**Computed formation energy, minimum optical phonon frequency and mean nearest-neighbour distance in a set of crystals that contain zirconium**

The table below lists formation energy, minimum optical phonon frequency and mean nearest-neighbour distance for 10 crystals that contain zirconium, calculated with PBEsol in the unnamed code.

```
crystal,structure,formation energy (eV/atom),min. optical phonon at Γ (cm⁻¹),mean nearest-neighbour distance (Å)
Na2La2Zr3O10,I4/mmm,-3.10,-149,2.10
ZrMo2CN2,Imm2,-0.68,-149,2.13
ZrAlWC,P-6m2,-0.40,64,2.35
ZrTaNbSi6,P2,-0.64,110,2.59
ZrTiTaSi6,P2,-0.62,113,2.58
ZrHfNb2N4,I-4m2,-1.53,115,2.22
ZrNbMo2,P2/m,0.03,137,2.74
ZrNbN,P3m1,-1.15,141,2.20
ZrHfAsC,P3m1,-0.87,147,2.42
ZrNiO3,R-3,-2.22,164,2.04
```

Of all entries, ZrNbMo2 has the largest mean nearest-neighbour distance (2.74 Å) and ZrNiO3 the smallest (2.04 Å). In general, the mean nearest-neighbour distance is larger where the formation energy is higher.

An exception is found in ZrMo2CN2 and ZrHfNb2N4: the formation energy of ZrMo2CN2 is higher (-0.68 eV/atom against -1.53 eV/atom), but its mean nearest-neighbour distance of 2.13 Å is smaller than the 2.22 Å of ZrHfNb2N4. Likewise, ZrAlWC has the higher formation energy when compared with ZrTaNbSi6, with -0.40 eV/atom against -0.64 eV/atom. Its mean nearest-neighbour distance is nevertheless smaller: 2.35 Å for ZrAlWC and 2.59 Å for ZrTaNbSi6.

Negative entries in the phonon frequency table are to be read as imaginary frequencies, and each one shows that the structure, as given, is not stable.